This table lists 11 crystals of space group Cm together with their Young's modulus, Debye temperature, volume per atom and bulk modulus, each computed with MACE-MPA-0 as implemented in MACE 0.3.16.

| crystal | Young's modulus (GPa) | elastic Debye temperature (K) | volume per atom (Å³) | bulk modulus (GPa) |
|---|---|---|---|---|
| Zr2Hf4CN5 | 381.39 | 528.50 | 11.93 | 268 |
| Mg2ZnCdCu2O6 | 72.67 | 333.88 | 12.83 | 110 |
| NiCu4Ag | 120.97 | 318.10 | 12.84 | 130 |
| Lu2NbAlO7 | 127.02 | 384.57 | 14.39 | 120 |
| MgCdO2 | 77.59 | 333.60 | 14.43 | 94 |
| GeSnO3 | 67.74 | 303.00 | 14.70 | 43 |
| AlGaPN | 122.14 | 467.96 | 15.37 | 105 |
| GaIn5AsN5 | 104.34 | 321.40 | 17.08 | 101 |
| Zr2Ti2SeS7 | 63.70 | 311.54 | 22.46 | 44 |
| AlGa3In2As3P3 | 85.54 | 311.74 | 24.04 | 69 |
| Al12BiSb4AsP6 | 76.18 | 324.05 | 24.38 | 70 |

A higher bulk modulus is, for the most part, accompanied by a smaller volume per atom. Al12BiSb4AsP6 and GeSnO3 run counter to this tendency. The bulk modulus of Al12BiSb4AsP6 (70 GPa) exceeds that of GeSnO3 (43 GPa), whereas the volume per atom of Al12BiSb4AsP6 (24.38 Å³) is larger than that of GeSnO3 (14.70 Å³). Another deviation concerns AlGaPN and MgCdO2. Although the bulk modulus of AlGaPN is higher (105 GPa versus 94 GPa), its volume per atom is larger (15.37 Å³ versus 14.43 Å³). A mean volume per atom of 21.83 Å³ is obtained for the 3 crystals that contain arsenic, as opposed to 14.87 Å³ for the rest of the set.